## The lattice parameter a and Fermi velocity of crystals of the Cu3Au type from calculations

In this section we compare 13 crystals of the Cu3Au type. With LDA in VASP 6.6.1, we calculate their lattice parameter a and Fermi velocity, which the table lists.

```
crystal   a (Å)  mean Fermi velocity (×10⁵ m/s)
Fe3Ge    3.5441                            1.81
MnNi3    3.4563                            1.92
Ti3Hg    4.0367                            2.31
Ni3Pd    3.5501                            2.54
Nb3Si    4.0224                            3.45
AlPd3    3.8211                            3.62
HfRh3    3.8633                            4.41
HfIr3    3.9057                            5.24
LuMg3    4.5139                            5.25
ZrIr3    3.9212                            5.35
CaTl3    4.6884                            9.18
Ag3Sb    4.1578                           10.71
MgIn3    4.5103                           13.01
```

At 4.6884 Å, the lattice parameter a of CaTl3 is the largest lattice parameter a in the table. The smallest lattice parameter a belongs to MnNi3, with 3.4563 Å. Most crystals follow one pattern here: the higher the Fermi velocity, the larger the lattice parameter a. Compared with Ti3Hg, HfRh3 goes against the trend. It has a higher Fermi velocity, 4.41 ×10⁵ m/s instead of 2.31 ×10⁵ m/s, and still its lattice parameter a of 3.8633 Å is smaller than the 4.0367 Å of Ti3Hg.